**Maximum atomic spin moment and density of crystals of space group P4/mmm**

Each row is one of 11 crystals of space group P4/mmm, with its calculated maximum atomic spin moment and density. The method was PBEsol, and the program was VASP 6.6.1.

```
crystal,max. spin moment of an atom (μB),density (g/cm³)
KGdSn2O6,6.79,6.7
Mn3NiP,4.04,5.9
MnFe2Sn,2.81,9.3
GaFe3Co4,2.75,8.8
FeNi3Pt2,2.74,14.1
Fe9Co5Ni2,2.70,8.6
ZnAlFe2Co4,2.69,8.3
LiErAg2,2.44,7.9
CoNi6Pd,1.77,9.8
Al4Co2NiIr,0.40,8.2
Y2AlRuO6,0.40,6.2
```

The density of FeNi3Pt2 is the highest here, at 14.1 g/cm³. That of Mn3NiP is the lowest, at 5.9 g/cm³. Maximum atomic spin moment and density show no clear relation in this table. FeNi3Pt2 and ZnAlFe2Co4 have nearly the same maximum atomic spin moment, 2.74 μB and 2.69 μB. Their density differs clearly, 14.1 g/cm³ against 8.3 g/cm³. The mean density is 9.8 g/cm³ for the 5 crystals that contain iron, and 7.5 g/cm³ for the rest.